# Calculated formation energy, mean nearest-neighbour distance and density of crystals of three elements

The following 13 crystals of three elements were calculated with PBEsol, using VASP. For each crystal the table shows the formation energy, mean nearest-neighbour distance and density.

```
crystal,formation energy (eV/atom),mean nearest-neighbour distance (Å),density (g/cm³)
HfSiGe2 (R3m),0.3375,2.45,6.1
SiPbSb2 (P3m1),0.3230,2.78,6.2
Fe7Ni2W (Amm2),0.0309,2.43,10.2
Al2BiAs (R3m),-0.0970,2.54,5.2
LaNi3Cu2 (P6/mmm),-0.2486,2.51,8.6
ZnPdP4 (Pc),-0.2511,2.25,4.9
Zn3SnS4 (Cmmm),-0.4881,2.54,5.2
ScHfC2 (R-3m),-0.6541,2.30,8.3
LaOs2Si2 (I4/mmm),-0.7145,2.57,10.9
Zr4GeAs7 (Pm),-0.9034,2.71,7.2
CaZrTe3 (Pnma),-1.0983,2.91,5.7
Mg3Zn5O8 (P3m1),-1.9494,1.97,4.6
La4P2O3 (P-6m2),-2.4015,2.54,5.8
```

Of all the crystals listed, LaOs2Si2 has the highest density, at 10.9 g/cm³. The lowest value belongs to Mg3Zn5O8, at 4.6 g/cm³. Sorting the table by mean nearest-neighbour distance does not bring the density into any recognizable order. With mean nearest-neighbour distances of 2.57 Å and 2.54 Å, LaOs2Si2 and La4P2O3 are hardly different in this respect. Their densities, 10.9 g/cm³ and 5.8 g/cm³, are clearly apart. The 3 crystals that contain zinc have a mean density of 4.9 g/cm³, compared with 7.4 g/cm³ for the others.